### Crystals that contain copper: mean nearest-neighbour distance and net spin moment per atom

The table lists the mean nearest-neighbour distance and net spin moment per atom of 12 crystals that contain copper, which we calculate with PBE in VASP 6.6.1.

```
crystal              mean nearest-neighbour distance (Å)  net moment per atom (μB)
CoNiCu2 (Cmmm)                                      2.48                      0.51
ZnCdCuO3 (Imm2)                                     2.03                      0.17
Mn6CuPt5 (Pmmm)                                     2.68                      2.12
CuSO4 (I-4)                                         1.57                      0.17
Zn6CuO7 (Imm2)                                      1.99                      0.07
Fe5CuPd2N2 (I4/mmm)                                 2.09                      1.37
Ti3NiCu2S8 (R-3m)                                   2.31                      0.11
CdCu2O3 (I-4m2)                                     2.03                      0.33
MnCoCuPd (Pmm2)                                     2.54                      1.44
Cr4GaCuS8 (F-43m)                                   2.33                      0.85
Ti2CoCu (P4/nmm)                                    2.56                      0.27
Fe2NiCuPt4 (Pmma)                                   2.66                      1.09
```

A larger mean nearest-neighbour distance tends to go with a larger net spin moment per atom in this set. Ti2CoCu and Fe5CuPd2N2 run against this tendency: Ti2CoCu has the larger mean nearest-neighbour distance of the two (2.56 Å against 2.09 Å), yet its net spin moment per atom, 0.27 μB, is smaller than that of Fe5CuPd2N2, 1.37 μB.

Despite a similar mean nearest-neighbour distance, 2.54 Å for MnCoCuPd and 2.56 Å for Ti2CoCu, the two differ clearly in the net spin moment per atom: 1.44 μB against 0.27 μB. Mn6CuPt5 shows the largest mean nearest-neighbour distance in the table (2.68 Å), while CuSO4 shows the smallest (1.57 Å).